The table lists maximum atomic spin moment, density of states near the Fermi level and surface energy for 10 films with (001) faces that contain cobalt, calculated at the PBEsol level with the unnamed code.

```
crystal,crystal structure,film,max. spin moment of an atom (μB),DOS within 0.2 eV of the Fermi level (states/eV per atom),surface energy (J/m²)
Co4Ru(001),C2/m,10.5 Å,1.645,1.50,3.14
Co6Ru(001),C2/m,16.4 Å,1.827,1.47,3.18
CoRh(001),C2/m,7.9 Å,1.922,1.45,2.66
FeCo4Ni4(001),I4/mmm,6.9 Å,2.947,1.32,2.85
Co(001),fcc,3.5 Å,1.784,1.23,2.91
Co3B(001),Pnma,8.7 Å,1.552,1.07,3.06
Co2Cu(001),P2/m,6.1 Å,1.754,1.01,1.98
CoCu3(001),Cmcm,7.0 Å,1.670,0.86,2.12
AlCo(001),C2/m,11.6 Å,0.528,0.86,2.18
CrCoSi2(001),P2_1,13.6 Å,2.480,0.68,2.50
```

As a rule, though not strictly, surface energies and densities of states near the Fermi level rise together in this table. Co3B(001) and CoRh(001) go against this tendency: Co3B(001) has the higher surface energy (3.06 J/m² against 2.66 J/m²), yet its density of states near the Fermi level is lower (1.07 states/eV per atom against 1.45 states/eV per atom). The comparison of CrCoSi2(001) with Co2Cu(001) gives one more exception. Although CrCoSi2(001) has the higher surface energy of the two, 2.50 J/m² against 1.98 J/m², its density of states near the Fermi level of 0.68 states/eV per atom is lower than the 1.01 states/eV per atom found for Co2Cu(001).